Here we compare 15 films with (111) faces. For each, the table gives the work function and density of states near the Fermi level. These were calculated with r2SCAN, using GPAW. Structure relaxation was done separately, with PBE.

<table>
<tr><th>crystal</th><th>crystal structure</th><th>film</th><th>work function (eV)</th><th>DOS within 0.2 eV of the Fermi level (states/eV per atom)</th></tr>
<tr><td>Au(111)</td><td>fcc</td><td>14.4 Å</td><td>5.203</td><td>0.3</td></tr>
<tr><td>Ag(111)</td><td>fcc</td><td>14.4 Å</td><td>4.388</td><td>0.3</td></tr>
<tr><td>NiSi2(111)</td><td>fluorite</td><td>15.7 Å</td><td>4.708</td><td>0.3</td></tr>
<tr><td>Cu(111)</td><td>fcc</td><td>8.4 Å</td><td>4.782</td><td>0.3</td></tr>
<tr><td>AlGaAu(111)</td><td>–</td><td>7 Å, Al at the surface</td><td>4.302</td><td>0.4</td></tr>
<tr><td>GaAuGe(111)</td><td>–</td><td>7 Å, Ge at the surface</td><td>4.626</td><td>0.5</td></tr>
<tr><td>CoSi2(111)</td><td>–</td><td>12 Å, Si at the surface</td><td>5.159</td><td>0.5</td></tr>
<tr><td>NbZn3(111)</td><td>–</td><td>9 Å, Zn at the surface</td><td>4.260</td><td>0.6</td></tr>
<tr><td>Nb2Zn3Ir3(111)</td><td>–</td><td>9 Å, Ir at the surface</td><td>5.085</td><td>0.7</td></tr>
<tr><td>Mo(111)</td><td>bcc</td><td>7.3 Å</td><td>4.078</td><td>0.9</td></tr>
<tr><td>HfRh3(111)</td><td>Cu3Au type</td><td>9.1 Å</td><td>4.552</td><td>0.9</td></tr>
<tr><td>Ir(111)</td><td>fcc</td><td>11.2 Å</td><td>5.550</td><td>1.1</td></tr>
<tr><td>Zr9AlTl2(111)</td><td>–</td><td>8 Å, Tl at the surface</td><td>4.145</td><td>1.6</td></tr>
<tr><td>Zr3Al(111)</td><td>–</td><td>8 Å, Al at the surface</td><td>4.065</td><td>1.7</td></tr>
<tr><td>Pd(111)</td><td>fcc</td><td>13.7 Å</td><td>5.241</td><td>2.2</td></tr>
</table>

Ir(111) has the largest work function here, 5.550 eV. Zr3Al(111) has the smallest, 4.065 eV. The density of states near the Fermi level does not follow the work function in any clear way. Neither rises nor falls with the other. Among the crystals that contain aluminium, 3 in all, the mean work function is 4.171 eV. Among the remaining ones it is 4.803 eV. Mo(111) and Zr3Al(111) have nearly the same work function: 4.078 eV and 4.065 eV. Their density of states near the Fermi level differs clearly: 0.9 states/eV per atom against 1.7 states/eV per atom.